## Table of Poisson's ratio, longitudinal speed of sound and mean nearest-neighbour distance for crystals that contain scandium

Below are Poisson's ratio, longitudinal speed of sound and mean nearest-neighbour distance for 11 crystals that contain scandium. Every value comes from SevenNet-0+D3(BJ) calculations done in SevenNet.

```
crystal	structure	Poisson's ratio	longitudinal speed of sound (km/s)	mean nearest-neighbour distance (Å)
ScIn3O6	P-3m1	0.361	6.038	2.132
ScAl6InN8	R-3m	0.243	9.044	2.059
ScInCu2O4	C2/m	0.394	5.606	1.919
Sc5AlN6	C2/m	0.279	9.311	2.173
YScInN3	Cmmm	0.289	7.008	2.301
ScAlGa2O6	R3	0.314	7.862	1.927
Sc4AlN5	C2/m	0.281	9.457	2.165
LaScSb2O6	R3m	0.398	3.986	2.041
ScAlO3	R3c	0.283	8.920	1.914
ScAl2InO6	R3	0.283	7.681	1.927
Sc2AlGaO6	Cm	0.317	7.647	1.926
```

Sc4AlN5 has the highest longitudinal speed of sound of the set, 9.457 km/s, while the lowest longitudinal speed of sound is that of LaScSb2O6, 3.986 km/s. On the whole, longitudinal speed of sound and Poisson's ratio move in opposite directions. Where the longitudinal speed of sound is higher, the Poisson's ratio is mostly lower.

An exception is Sc4AlN5 against ScAl6InN8. Its longitudinal speed of sound is higher (9.457 km/s against 9.044 km/s), yet its Poisson's ratio is higher (0.281 against 0.243). Among the 7 crystals that contain aluminium, the mean longitudinal speed of sound comes to 8.560 km/s, while the others have a mean of 5.660 km/s.